Values of lattice parameter a and density for a set of crystals of space group P6_222

For 15 crystals of space group P6_222, I calculated the lattice parameter a and density with SevenNet-0 in SevenNet, and the results are in the table below. The average atomic mass column needs no calculation beyond the formula itself.

| crystal | a (Å) | density (g/cm³) | mean atomic mass (u) |
|---|---|---|---|
| WGe2 | 4.836 | 11.8 | 109.70 |
| WSn2 | 5.377 | 11.7 | 140.42 |
| WAs2 | 4.759 | 11.5 | 111.23 |
| TaSi2 | 4.808 | 8.9 | 79.04 |
| Al2W | 4.881 | 8.5 | 79.27 |
| MoSi2 | 4.649 | 6.2 | 50.71 |
| NbSi2 | 4.820 | 5.6 | 49.69 |
| CrSi2 | 4.407 | 5.0 | 36.06 |
| VSi2 | 4.563 | 4.6 | 35.70 |
| SnO2 | 6.107 | 3.6 | 50.24 |
| Mg2Ni | 5.179 | 3.5 | 35.77 |
| GeO2 | 5.425 | 3.5 | 34.88 |
| CO2 | 4.309 | 2.9 | 14.67 |
| SiO2 | 5.106 | 2.4 | 20.03 |
| BeF2 | 4.908 | 2.1 | 15.67 |

Broadly speaking, a crystal with a higher density also has a higher mean atomic mass, but the pattern is not strict. CrSi2 and SnO2 go the other way. The density is 5.0 g/cm³ for CrSi2 and 3.6 g/cm³ for SnO2, so higher for CrSi2, but the mean atomic mass of CrSi2 is lower, 36.06 u against 50.24 u.

SnO2 has the heavier atoms, yet it is less dense than CrSi2. The reason is that its atoms take up more room, 23.4 Å³ per atom against 11.9 Å³, and density is mean atomic mass divided by volume per atom. WGe2 has the highest density in the table, at 11.8 g/cm³, and BeF2 the lowest, at 2.1 g/cm³.